### Calculated minimum direct gaps of crystals that contain strontium

Below are 9 crystals that contain strontium. Their minimum direct gaps come from calculations with rev-vdW-DF2 in VASP. The relaxation of the structures was done beforehand, with PBE. The mean atomic mass follows from the formula alone. It is not a result of the calculations.

| crystal | mean atomic mass (u) | minimum direct gap (eV) |
|---|---|---|
| Sr2SnPbO6 (C2/m) | 59.7 | 0.91 |
| SrTi2PbO6 (P4/mmm) | 48.7 | 1.97 |
| SrZrO3 (cubic perovskite) | 45.4 | 3.63 |
| SrCaHf2O6 (Pmm2) | 58.1 | 4.08 |
| SrCaTi2O6 (Pmm2) | 31.9 | 2.35 |
| Sr3Zr2O7 (I4/mmm) | 46.4 | 3.42 |
| Sr3Hf2O7 (I4/mmm) | 61.0 | 3.87 |
| SrZrAl2O6 (R32) | 32.9 | 3.56 |
| SrZrO3 (Imma) | 45.4 | 3.69 |

For these crystals, the mean atomic mass does not follow the minimum direct gap in any clear way. Taking only the 4 crystals that contain zirconium, the mean minimum direct gap is 3.58 eV. Taking all the others, it is 2.64 eV.

Not all of these crystals may be possible to make. Calculations like these cannot tell. Some exist only on paper.